**Summary of basal-plane Drude plasma energy, lattice parameter c, elastic constant C12 and elastic constant C11 for crystals of space group I-4m2 that contain silver**

Calculations with r2SCAN in the unnamed plane-wave code were carried out for 7 crystals of space group I-4m2 that contain silver, and the resulting basal-plane Drude plasma energy, lattice parameter c, elastic constant C12 and elastic constant C11 are collected below.

<table>
<tr><th>crystal</th><th>basal-plane Drude plasma energy (eV)</th><th>c (Å)</th><th>C12 (GPa)</th><th>C11 (GPa)</th></tr>
<tr><td>TiGa2Ag</td><td>4.494</td><td>8.705</td><td>105</td><td>163.98</td></tr>
<tr><td>TiAl2Ag</td><td>4.388</td><td>8.504</td><td>95</td><td>171.33</td></tr>
<tr><td>AlCuAg2</td><td>8.847</td><td>8.095</td><td>135</td><td>120.43</td></tr>
<tr><td>InCuAg2</td><td>8.819</td><td>7.940</td><td>95</td><td>112.03</td></tr>
<tr><td>Cu2AgIr</td><td>3.328</td><td>7.907</td><td>205</td><td>187.68</td></tr>
<tr><td>CuAg2Sn</td><td>6.934</td><td>7.844</td><td>79</td><td>113.10</td></tr>
<tr><td>Cu2AgPt</td><td>6.794</td><td>7.815</td><td>166</td><td>180.18</td></tr>
</table>

A higher basal-plane Drude plasma energy mostly goes with a lower elastic constant C11. One departure from this is found for AlCuAg2 compared with InCuAg2. The basal-plane Drude plasma energy is higher for AlCuAg2 (8.847 eV against 8.819 eV), but the elastic constant C11 is higher (120.43 GPa against 112.03 GPa). The basal-plane Drude plasma energy is highest for AlCuAg2, with 8.847 eV, and lowest for Cu2AgIr, with 3.328 eV.